Formation energy and band gap of crystals of space group P-4m2

For 9 crystals of space group P-4m2, the formation energy and band gap given below were obtained from PBEsol calculations performed with ABINIT.

```
crystal,formation energy (eV/atom),band gap (eV)
NbW7,0.0764,0.0
InCuSe2,-0.3999,0.0
TaW7,0.0614,0.0
Al2BiSb,-0.0039,0.5
Cs2Pb2I3Cl3,-1.3250,1.5
NbInO4,-2.1999,2.0
NbAlO4,-2.7236,2.3
NbGaO4,-2.3115,2.4
Si2GeSnO8,-2.0756,3.4
```

As a rule, though not without exceptions, crystals whose band gap is larger have a lower formation energy. One departure from the trend involves Si2GeSnO8 and NbAlO4: Si2GeSnO8 has the larger band gap of the two (3.4 eV versus 2.3 eV) but the higher formation energy (-2.0756 eV/atom versus -2.7236 eV/atom). The 4 crystals that contain oxygen have a mean formation energy of -2.3277 eV/atom, compared with -0.3182 eV/atom for the remainder. Down the group, the formation energy increases at each step: NbAlO4 -2.7236 eV/atom, NbGaO4 -2.3115 eV/atom, NbInO4 -2.1999 eV/atom.